Table of band gaps for crystals that contain aluminium

Here we look at 11 crystals that contain aluminium. Their band gaps were calculated in GPAW 26.7.0 with GLLB-SC, and the table below shows the results. All calculations start from structures that were relaxed with PBE in a previous step. The mean atomic mass is included for comparison. It follows from the formula rather than from any calculation.

```
crystal	mean atomic mass (u)	band gap (eV)
AlGa2As3 (Imm2)	65	1.386
Sc2AlInN4 (P-4m2)	36	3.197
Al2GaInAsP3 (Pmm2)	51	2.389
ScAlN2 (C2/m)	25	2.511
AlGaCu2O4 (C2/m)	36	2.552
Al2GaAs2P (Imm2)	51	2.431
AlGa7N8 (Cm)	39	3.294
Al3Ga2As5 (Imm2)	60	1.969
AlGa2P3 (Imm2)	43	2.768
AlGa2N3 (Imm2)	35	3.747
AlGa2N3 (Cm)	35	3.916
```

There is a general tendency in the table for the mean atomic mass to decrease as the band gap increases. Not every pair follows the trend. Compare AlGa7N8 and ScAlN2: the band gap is 3.294 eV for AlGa7N8 and 2.511 eV for ScAlN2, while the mean atomic mass is 39 u and 25 u, so here the mean atomic mass is higher for the crystal whose band gap is larger. These results do not establish that every crystal listed can be made, and some of them exist only on paper.